Listed below are the Poisson's ratio, bulk modulus and Young's modulus of 19 crystals that contain germanium. All values were obtained from calculations with PBEsol in the unnamed plane-wave code.

```
crystal	structure	Poisson's ratio	bulk modulus (GPa)	Young's modulus (GPa)
CuGeAsTe	R3m	0.367	64	51
WGeC2	P-4m2	0.323	186	198
TiNbSi2Ge2	F222	0.201	155	279
Si5Ge3	Pmm2	0.222	84	141
MnCd2Re5Ge4	Cmmm	0.285	172	222
Si14GeSn	P-42m	0.234	87	139
FeGe2	P4/mmm	0.253	141	209
LaIrGe	I4_1md	0.409	117	64
WSiGe	Fdd2	0.290	209	264
Mg2Ge2AsP3	C2	0.308	65	75
Sc2Au2GeSn	P-4m2	0.303	104	124
HfGe2N4	Cc	0.254	156	231
TiVGe2	Imm2	0.381	143	102
PdIrGe2	P2_1/c	0.321	171	184
BaSrRh4Ge4	C2/m	0.231	83	135
GaIr3Ge2	P6/mmm	0.317	200	221
GeSn2Te2Se2	C2/m	0.375	49	37
BaCuGe3	Fmm2	0.243	70	108
HfTiGe2	P-6m2	0.295	126	155
```

For most entries, a higher bulk modulus is accompanied by a higher Young's modulus. This does not hold for TiVGe2 and Si5Ge3. The bulk modulus of TiVGe2 is higher (143 GPa against 84 GPa), but its Young's modulus is lower (102 GPa against 141 GPa). The tendency is also not followed by WGeC2 and TiNbSi2Ge2. For WGeC2, the bulk modulus (186 GPa) is higher than for TiNbSi2Ge2 (155 GPa), but the Young's modulus (198 GPa) is lower than for TiNbSi2Ge2 (279 GPa). TiNbSi2Ge2 is found to have the highest Young's modulus in the table (279 GPa), while GeSn2Te2Se2 has the lowest (37 GPa).

It cannot be concluded from these calculations that all of the crystals listed can be made, since some exist only on paper.